VASP 6.6.1 calculations with r2SCAN give the extinction coefficient at 589 nm and band gap listed here for 8 crystals that contain oxygen.

| crystal | extinction coefficient at 589 nm | band gap (eV) |
|---|---|---|
| WO2 (Pbca) | 1.09 | 0.0 |
| Ca3SnO (Pm-3m) | 0.87 | 0.2 |
| Ca12Si3SnO4 (Im-3m) | 0.81 | 0.2 |
| Li3BiO4 (I-43m) | 0.30 | 1.7 |
| Ta2ZnO6 (P4_2/mnm) | 0.00 | 3.4 |
| Mg5ZnO6 (P-6m2) | 0.00 | 3.3 |
| ZnGeO3 (R-3) | 0.00 | 3.1 |
| Ba2TaBiO6 (R-3) | 0.00 | 2.9 |

Of all crystals here, Ta2ZnO6 has the largest band gap and WO2 the smallest. The extinction coefficient at 589 nm and the band gap tend to move in opposite directions: a higher extinction coefficient at 589 nm mostly comes with a smaller band gap. Among the 3 crystals that contain zinc, the mean band gap is 3.3 eV. Among the others it is 1.0 eV.